The table below lists the lattice parameter c and mean nearest-neighbour distance of 10 crystals of space group Pmma, as calculated with PBE+D3(BJ) in GPAW. The mean atomic mass in the table is not a calculated result but follows from the chemical formula.

```
crystal,c (Å),mean atomic mass (u),mean nearest-neighbour distance (Å)
WMoSe6,6.0309,94.20,2.34
TiWSe4,5.8552,91.27,2.53
NbMoS4,5.6033,52.85,2.42
TaWS4,5.6110,82.17,2.42
WMoSe4,5.6770,99.28,2.53
ReMoS4,5.4409,68.40,2.39
ReMoSe4,5.6655,99.67,2.51
MgZnO2,6.0037,30.42,2.00
WSnS4,6.4082,71.80,2.44
NbMoSe4,5.8017,84.12,2.55
```

No clear relation between lattice parameter c and mean atomic mass is apparent in this table. The lattice parameters c range from 5.4409 Å for ReMoS4 to 6.4082 Å for WSnS4.